The following table covers 10 crystals of three elements. Their mean nearest-neighbour distance, Debye temperature, elastic constant C12 and shear modulus are not measured values but results of PBE calculations that I carried out with GPAW.

| crystal | structure | mean nearest-neighbour distance (Å) | elastic Debye temperature (K) | C12 (GPa) | shear modulus (GPa) |
|---|---|---|---|---|---|
| CaMg2Bi2 | P-3m1 | 3.023 | 212.92 | 24.1 | 22 |
| Ga2InAs3 | P6_3mc | 2.529 | 278.72 | 38.5 | 32 |
| HfSiC2 | P-4m2 | 2.009 | 347.46 | 59.8 | 43 |
| Y2Se2S | P-6m2 | 2.771 | 209.88 | 71.8 | 15 |
| GaCuSi | half-Heusler | 2.528 | 210.62 | 78.9 | 14 |
| LiIn2Rh | Heusler | 2.826 | 273.68 | 79.7 | 37 |
| Hf2TiC3 | P-3m1 | 2.268 | 600.62 | 124.7 | 179 |
| ZrVC2 | P4/mmm | 2.209 | 777.07 | 151.6 | 172 |
| Hf2SN2 | P6_3/mmc | 2.264 | 374.91 | 159.8 | 72 |
| SiGe5N8 | F-43m | 1.903 | 824.95 | 161.5 | 175 |

Crystals with a higher Debye temperature mostly have a smaller mean nearest-neighbour distance. The tendency does not hold for CaMg2Bi2 and Y2Se2S. The Debye temperature is 212.92 K for CaMg2Bi2 and 209.88 K for Y2Se2S, so it is higher for CaMg2Bi2, whereas the mean nearest-neighbour distance of CaMg2Bi2 (3.023 Å) is larger than that of Y2Se2S (2.771 Å). Of the crystals in the table, CaMg2Bi2 has the largest mean nearest-neighbour distance (3.023 Å) and SiGe5N8 the smallest (1.903 Å).